### Calculated effective hole mass and lattice parameter a of crystals of space group F-43m that contain oxygen

This table contains 8 crystals of space group F-43m that contain oxygen and their effective hole mass and lattice parameter a, each calculated with PBE in VASP.

\begin{tabular}{lrr}
\hline
crystal & hole mass (mₑ) & a (Å) \\
\hline
MgSc4ZnO8 & 1.1 & 8.818 \\
CdCo4HgO8 & 5.8 & 8.482 \\
Ni4SiGeO8 & 1.6 & 8.220 \\
BaHfTiSnO6 & 0.9 & 8.155 \\
LaScTiSnO6 & 0.9 & 8.027 \\
LaMgTlMoO6 & 1.1 & 8.013 \\
LaTiAlPbO6 & 0.9 & 7.779 \\
Li5PO & 0.3 & 7.465 \\
\hline
\end{tabular}

MgSc4ZnO8 shows the largest lattice parameter a, 8.818 Å, while Li5PO shows the smallest lattice parameter a, 7.465 Å. The effective hole mass and the lattice parameter a generally rise together across the table. The tendency does not hold for LaMgTlMoO6 and BaHfTiSnO6. Although LaMgTlMoO6 has the larger effective hole mass, 1.1 mₑ compared with 0.9 mₑ, its lattice parameter a of 8.013 Å is smaller than the 8.155 Å of BaHfTiSnO6.